## Results for films with (110) faces that contain oxygen: band gap, mean nearest-neighbour distance and surface energy

Calculated with PBEsol in GPAW, the band gap, mean nearest-neighbour distance and surface energy of 16 films with (110) faces that contain oxygen are collected in the table below.

```json
[
  {"crystal": "SrO(110)", "crystal structure": "rock salt", "film": "9.1 Å", "band gap (eV)": 1.69, "mean nearest-neighbour distance (Å)": 2.4500, "surface energy (J/m²)": 1.295},
  {"crystal": "CdO(110)", "crystal structure": "rock salt", "film": "6.6 Å", "band gap (eV)": 0.00, "mean nearest-neighbour distance (Å)": 2.2384, "surface energy (J/m²)": 1.328},
  {"crystal": "LaSO(110)", "crystal structure": "Cmce", "film": "8.0 Å", "band gap (eV)": 1.90, "mean nearest-neighbour distance (Å)": 2.1963, "surface energy (J/m²)": 0.970},
  {"crystal": "Ba2CaMoO6(110)", "crystal structure": "Fm-3m", "film": "5.9 Å", "band gap (eV)": 2.54, "mean nearest-neighbour distance (Å)": 2.0888, "surface energy (J/m²)": 0.865},
  {"crystal": "ZrO2(110)", "crystal structure": "I4_1/amd", "film": "7.1 Å", "band gap (eV)": 3.22, "mean nearest-neighbour distance (Å)": 1.9862, "surface energy (J/m²)": 1.687},
  {"crystal": "ZrHfO4(110)", "crystal structure": "I4_1/a", "film": "3.6 Å", "band gap (eV)": 3.63, "mean nearest-neighbour distance (Å)": 1.9811, "surface energy (J/m²)": 0.993},
  {"crystal": "TaBiO4(110)", "crystal structure": "I4_1/amd", "film": "7.9 Å", "band gap (eV)": 2.98, "mean nearest-neighbour distance (Å)": 1.9327, "surface energy (J/m²)": 0.644},
  {"crystal": "TaO2(110)", "crystal structure": "I4_1/amd", "film": "5.7 Å", "band gap (eV)": 0.00, "mean nearest-neighbour distance (Å)": 1.9115, "surface energy (J/m²)": 2.114},
  {"crystal": "HfTiO4(110)", "crystal structure": "I4_1md", "film": "4.7 Å", "band gap (eV)": 3.84, "mean nearest-neighbour distance (Å)": 1.8608, "surface energy (J/m²)": 1.009},
  {"crystal": "TaAlO4(110)", "crystal structure": "I4_1md", "film": "4.6 Å", "band gap (eV)": 3.94, "mean nearest-neighbour distance (Å)": 1.8416, "surface energy (J/m²)": 1.170},
  {"crystal": "Nb2O5(110)", "crystal structure": "C2/m", "film": "7.3 Å", "band gap (eV)": 2.77, "mean nearest-neighbour distance (Å)": 1.8177, "surface energy (J/m²)": 0.634},
  {"crystal": "YAsO4(110)", "crystal structure": "I4_1/amd", "film": "5.0 Å", "band gap (eV)": 3.57, "mean nearest-neighbour distance (Å)": 1.8036, "surface energy (J/m²)": 0.853},
  {"crystal": "YVO4(110)", "crystal structure": "I4_1/amd", "film": "7.5 Å", "band gap (eV)": 2.71, "mean nearest-neighbour distance (Å)": 1.8010, "surface energy (J/m²)": 0.819},
  {"crystal": "SnSiO4(110)", "crystal structure": "C222_1", "film": "5.1 Å", "band gap (eV)": 2.69, "mean nearest-neighbour distance (Å)": 1.7138, "surface energy (J/m²)": 0.370},
  {"crystal": "SiO2(110)", "crystal structure": "C222_1", "film": "4.3 Å", "band gap (eV)": 5.56, "mean nearest-neighbour distance (Å)": 1.6406, "surface energy (J/m²)": 0.539},
  {"crystal": "NaNO2(110)", "crystal structure": "Imm2", "film": "11.9 Å", "band gap (eV)": 2.42, "mean nearest-neighbour distance (Å)": 1.5525, "surface energy (J/m²)": 0.115}
]
```

Crystals with a higher surface energy mostly have a larger mean nearest-neighbour distance as well. Compare TaO2(110) with LaSO(110): the surface energy is 2.114 J/m² against 0.970 J/m², while the mean nearest-neighbour distance is 1.9115 Å against 2.1963 Å, so TaO2(110) has the smaller mean nearest-neighbour distance despite the higher surface energy. SrO(110) has the largest mean nearest-neighbour distance, 2.4500 Å, while NaNO2(110) has the smallest, 1.5525 Å.